For 12 crystals that contain germanium, mean nearest-neighbour distance and formation energy were calculated with rev-vdW-DF2 using VASP 6.6.1. The results are listed below. The mean atomic mass column is derived from the formula and was not calculated.

```
crystal        structure  mean nearest-neighbour distance (Å)  formation energy (eV/atom)  mean atomic mass (u)
GeBiSbTe4           C2/m                                 3.01                     −0.1523                   131
GeSnPb2C2           P3m1                                 2.33                      1.0383                   105
ZnGeO2                Cm                                 1.92                     −1.2810                    43
GePbCS               R3m                                 2.17                      0.4022                    81
Si6Ge2SnC5           R3m                                 2.03                      0.2381                    35
Nb3Pt3Si2GeSn         Pm                                 2.54                     −0.4019                   111
InGe2SbTe5         P-3m1                                 2.93                     −0.1326                   113
SiGe7C8             P3m1                                 1.89                      0.6573                    40
Ge2SnC3             P3m1                                 1.94                      0.8156                    50
Si3Ge2Pb3C4         P3m1                                 2.15                      0.7105                    75
GaGeTe3            P-31m                                 2.63                     −0.1006                   105
Ge2Sn             I4/mmm                                 2.93                      0.2132                    88
```

The largest mean nearest-neighbour distance in the table belongs to GeBiSbTe4 at 3.01 Å, the smallest to SiGe7C8 at 1.89 Å. Mean nearest-neighbour distance generally follows mean atomic mass: crystals whose mean atomic mass is higher mostly have a larger mean nearest-neighbour distance. Nb3Pt3Si2GeSn and Ge2Sn run against this tendency. Nb3Pt3Si2GeSn has the higher mean atomic mass, 111 u against 88 u, yet its mean nearest-neighbour distance is smaller: 2.54 Å against 2.93 Å.